Here we have calculated the volume per atom and density of states near the Fermi level for 8 crystals that contain carbon, using r2SCAN as the method and VASP 6.6.1 as the program, and collected the results in a table. One column needs no calculation at all: the mean atomic mass comes straight from the formula of each crystal.

```
crystal            mean atomic mass (u)  volume per atom (Å³)  DOS within 0.2 eV of the Fermi level (states/eV per atom)
Ta3AlC4 (C2/m)                       77                 10.79                                                       0.23
TiTa2CN2 (Pm)                        75                 11.36                                                       0.34
MoSiC (I4mm)                         45                 12.58                                                       0.61
Ti3Nb3C4 (P-3m1)                     47                 12.83                                                       0.43
Si5C3 (Pmm2)                         22                 12.97                                                       0.18
Si3C (Imm2)                          24                 14.85                                                       0.08
YMg2AsC (P4mm)                       45                 18.70                                                       0.06
Si3Ge4Sn2C (Imm2)                    62                 21.38                                                       0.09
```

Of all the crystals listed, Si3Ge4Sn2C has the largest volume per atom (21.38 Å³) and Ta3AlC4 the smallest (10.79 Å³). In most cases, the crystal with the larger volume per atom of a pair is also the one whose density of states near the Fermi level is lower, so one property tends to fall as the other rises.

The comparison of MoSiC with Ta3AlC4 goes against the trend. Although MoSiC has the larger volume per atom of the two, 12.58 Å³ rather than 10.79 Å³, its density of states near the Fermi level is higher: 0.61 states/eV per atom against 0.23 states/eV per atom. Looking only at the volume per atom, we could hardly tell Ti3Nb3C4 (12.83 Å³) from Si5C3 (12.97 Å³). Their density of states near the Fermi level, on the other hand, is clearly different, with 0.43 states/eV per atom and 0.18 states/eV per atom.